Below are 6 crystals of space group P6_3/mmc with their c-axis lattice thermal conductivity at 300 K and c-axis thermal expansion coefficient at 300 K. Each value was computed in UPET 0.3.1 at the PET-OMAD-S level.

\begin{tabular}{lrr}
\hline
crystal & c-axis lattice thermal conductivity at 300 K (W/(m K)) & c-axis thermal expansion coefficient at 300 K (×10⁻⁶/K) \\
\hline
AlAgO2 & 33.06 & 4 \\
Sn & 7.95 & -3 \\
YCuO2 & 24.66 & 12 \\
AlCuO2 & 47.21 & -1 \\
Si & 85.93 & -5 \\
C & 1490.05 & 1 \\
\hline
\end{tabular}

The c-axis thermal expansion coefficient at 300 K is largest for YCuO2 and smallest for Si. The two values are 12 ×10⁻⁶/K and -5 ×10⁻⁶/K. Plotted against the c-axis lattice thermal conductivity at 300 K, the c-axis thermal expansion coefficient at 300 K shows no clear pattern. Mean c-axis thermal expansion coefficient at 300 K: 5 ×10⁻⁶/K for the 3 crystals that contain oxygen, -2 ×10⁻⁶/K for the others.